This table gives Fermi velocity and density of states near the Fermi level for 9 crystals that contain gallium. None of these values are measured. They come from r2SCAN calculations carried out in the unnamed code. The mean atomic mass is included for reference. It is fixed by the formula, not computed.

| crystal | mean Fermi velocity (×10⁵ m/s) | DOS within 0.2 eV of the Fermi level (states/eV per atom) | mean atomic mass (u) |
|---|---|---|---|
| Ga2CuIr (P4/mmm) | 4.9 | 0.35 | 98.80 |
| GaAgTe2 (P3m1) | 4.6 | 0.35 | 108.20 |
| GaIn (CsCl type) | 15.0 | 0.40 | 92.27 |
| GaInSb2 (Cm) | 9.2 | 0.38 | 107.02 |
| Ga2TeS (R-3m) | 8.4 | 0.42 | 74.78 |
| LaGa (Cmcm) | 2.3 | 0.71 | 104.32 |
| Ta2GaC (R3m) | 5.8 | 0.33 | 110.91 |
| AlGaBiN (Pmm2) | 7.8 | 0.33 | 79.92 |
| GaCuAg (P3m1) | 10.3 | 0.29 | 80.38 |

The density of states near the Fermi level is highest for LaGa (0.71 states/eV per atom) and lowest for GaCuAg (0.29 states/eV per atom). Sorting the table by density of states near the Fermi level does not bring the Fermi velocity into any recognizable order.